**A comparison of effective hole mass and band gap among crystals that contain lutetium**

The entries of the following table give the effective hole mass and band gap of 8 crystals that contain lutetium, as computed with LDA in VASP 6.6.1. The mean atomic mass given in the table is not a calculated result but follows directly from the chemical formula.

| crystal | hole mass (mₑ) | band gap (eV) | mean atomic mass (u) |
|---|---|---|---|
| Lu3AlO6 (R-3) | 1.956 | 4.374 | 64.8 |
| LuHf2NbO8 (Cmm2) | 2.671 | 2.739 | 62.7 |
| Cs2LiLuCl6 (R-3m) | 1.722 | 5.038 | 66.0 |
| Lu2CdS4 (spinel) | 0.398 | 0.798 | 84.4 |
| LuYGaN3 (P3m1) | 0.590 | 0.834 | 62.6 |
| LuAlGa2S6 (R3) | 1.040 | 1.015 | 53.4 |
| La2LuAlO6 (C2/m) | 1.330 | 3.732 | 57.6 |
| Lu6AlGaO12 (R-3) | 1.913 | 4.041 | 66.9 |

The two ends of the range in band gap are marked by Cs2LiLuCl6, with 5.038 eV, and by Lu2CdS4, with 0.798 eV. In these crystals, a larger effective hole mass generally goes along with a larger band gap. Comparing LuHf2NbO8 with Cs2LiLuCl6 shows a departure from the tendency: LuHf2NbO8 has the larger effective hole mass (2.671 mₑ versus 1.722 mₑ) but the smaller band gap (2.739 eV versus 5.038 eV). Separating the table into the 4 crystals that contain oxygen and the rest gives mean values of the band gap of 3.721 eV and 1.921 eV respectively. Whether all of these crystals can be made is not something calculations of this kind can show, and some exist only on paper.